For each of 15 crystals of two elements, elastic constant C44 and Grüneisen parameter are given. These were obtained with PBEsol, run in VASP.

```
crystal    structure  C44 (GPa)  Grüneisen parameter at 300 K
AlP      zinc blende      59.72                           0.4
Si3Sn            R3m      40.91                           0.6
CaSi2         P4_332      38.19                           1.3
Ti2N          rutile     148.07                           1.3
HfS          WC type     158.59                           1.5
OsS2            Pa-3     118.22                           1.5
CoSi           P2_13     130.97                           1.8
Cr3Sn          Pm-3n      89.00                           1.9
Mo3Ge          Pm-3n     112.21                           1.9
Na3Sb          Fm-3m      25.96                           2.0
ZnNi          P4/mmm     122.34                           2.0
HfRh3     Cu3Au type     170.80                           2.2
NiRu          P4/mmm     196.23                           2.2
HfAu2         I4/mmm      70.99                           2.3
CuPt         WC type      51.43                           2.4
```

The highest elastic constant C44 is found for NiRu (196.23 GPa), the lowest for Na3Sb (25.96 GPa). The Grüneisen parameter and the elastic constant C44 vary independently of each other in this set, as far as can be seen.